Crystals that contain cobalt: longitudinal speed of sound, Poisson's ratio, volume per atom and density

For 12 crystals that contain cobalt we calculated the longitudinal speed of sound, Poisson's ratio, volume per atom and density with EAM, using LAMMPS, and collected the results in the table below.

| crystal | structure | longitudinal speed of sound (km/s) | Poisson's ratio | volume per atom (Å³) | density (g/cm³) |
|---|---|---|---|---|---|
| FeCo7 | Pmm2 | 5.481 | 0.3499 | 11.15 | 8.716 |
| Co4Ni3Cu5 | Pmm2 | 5.089 | 0.3084 | 11.43 | 8.833 |
| Fe2CoNi2 | Imm2 | 5.066 | 0.3407 | 11.25 | 8.505 |
| Co6NiPt | P-6m2 | 5.059 | 0.3495 | 11.35 | 11.106 |
| Fe2CoNi | Imm2 | 4.932 | 0.3643 | 11.27 | 8.444 |
| Co4Ag3Pd | R-3m | 4.922 | 0.3525 | 13.99 | 9.876 |
| FeCoNiPd | P2/m | 4.874 | 0.3503 | 12.25 | 9.485 |
| Co3NiPdPt | Pmm2 | 4.713 | 0.3634 | 12.32 | 12.061 |
| Co3Ni3Pd4 | Cm | 4.648 | 0.3717 | 12.77 | 10.127 |
| CoNiPdPt | P4mm | 4.524 | 0.3603 | 12.90 | 13.488 |
| CoAg3 | Pmmm | 4.205 | 0.3437 | 15.65 | 10.149 |
| Co2Cu4PdPt | P4mm | 4.185 | 0.3434 | 12.37 | 11.301 |

The longitudinal speed of sound ranges from 4.185 km/s for Co2Cu4PdPt to 5.481 km/s for FeCo7. Across the table, a higher longitudinal speed of sound tends to go with a smaller volume per atom. Co4Ag3Pd and Co2Cu4PdPt go against this tendency. Co4Ag3Pd has the higher longitudinal speed of sound of the two (4.922 km/s against 4.185 km/s), yet its volume per atom (13.99 Å³) is larger than that of Co2Cu4PdPt (12.37 Å³). Fe2CoNi (4.932 km/s) and Co4Ag3Pd (4.922 km/s) are close in longitudinal speed of sound, but their volumes per atom differ clearly, at 11.27 Å³ and 13.99 Å³. On average, the longitudinal speed of sound is 5.088 km/s for the 4 crystals that contain iron, and 4.668 km/s for the rest.